Calculations with SevenNet-l3i5 in SevenNet gave the shear modulus and mean nearest-neighbour distance of 11 crystals of space group Cmmm that contain oxygen, which the table reports.

| crystal | shear modulus (GPa) | mean nearest-neighbour distance (Å) |
|---|---|---|
| TiSiO4 | 134.2 | 1.84 |
| MnGeO4 | 101.7 | 1.91 |
| VGeO4 | 109.6 | 1.91 |
| Zr2NbSiO8 | 94.5 | 1.92 |
| V3WO8 | 71.2 | 1.95 |
| GeTeO4 | 73.6 | 1.98 |
| TaIrO4 | 79.3 | 2.01 |
| TaNb3O8 | 67.8 | 2.02 |
| NbRuO4 | 71.2 | 2.03 |
| HfTa3O8 | 31.9 | 2.17 |
| TaInS2O2 | 38.8 | 2.17 |

Ordering the crystals by shear modulus shows that the mean nearest-neighbour distance is generally smaller where the shear modulus is higher. Compared with V3WO8, TaIrO4 has a higher shear modulus (79.3 GPa against 71.2 GPa) but a mean nearest-neighbour distance that is larger (2.01 Å against 1.95 Å). This pair runs against the tendency.